## Results for films that contain silicon: ionisation energy, electron affinity and band gap

Using GPAW at the PBE level, I obtained the ionisation energy, electron affinity and band gap of 9 films that contain silicon, as listed below. The structures used here had already been relaxed with LDA.

| crystal | crystal structure | film | ionisation energy (eV) | electron affinity (eV) | band gap (eV) |
|---|---|---|---|---|---|
| SiO2(110) | C222_1 | 4.3 Å | 8.33 | 2.72 | 5.62 |
| HfSiO4(010) | Cmmm | 12.9 Å | 7.18 | 5.49 | 1.69 |
| Si2N2O(010) | Cmc2_1 | 11.0 Å | 6.30 | 3.03 | 3.27 |
| Si15P2N18(0001) | – | 7 Å, P at the surface | 5.80 | 4.32 | 1.48 |
| Si3N4(0001) | – | 7 Å, N at the surface | 5.71 | 3.79 | 1.92 |
| Si15As2N18(0001) | – | 7 Å, As at the surface | 5.32 | 4.10 | 1.22 |
| Si15Sb2N18(0001) | – | 7 Å, Sb at the surface | 5.22 | 3.64 | 1.58 |
| Si3GeSnC3(11-20) | P3m1 | 6.7 Å | 4.44 | 4.06 | 0.37 |
| SiSn(100) | Pmma | 16.6 Å, H-capped | 4.39 | 3.75 | 0.63 |

In this table SiO2(110) has the highest ionisation energy, 8.33 eV, and SiSn(100) the lowest, 4.39 eV. In most cases, the crystal with the higher ionisation energy also has the larger band gap. One counterexample is HfSiO4(010) compared with Si2N2O(010). Its ionisation energy is higher (7.18 eV versus 6.30 eV), while its band gap is smaller (1.69 eV versus 3.27 eV).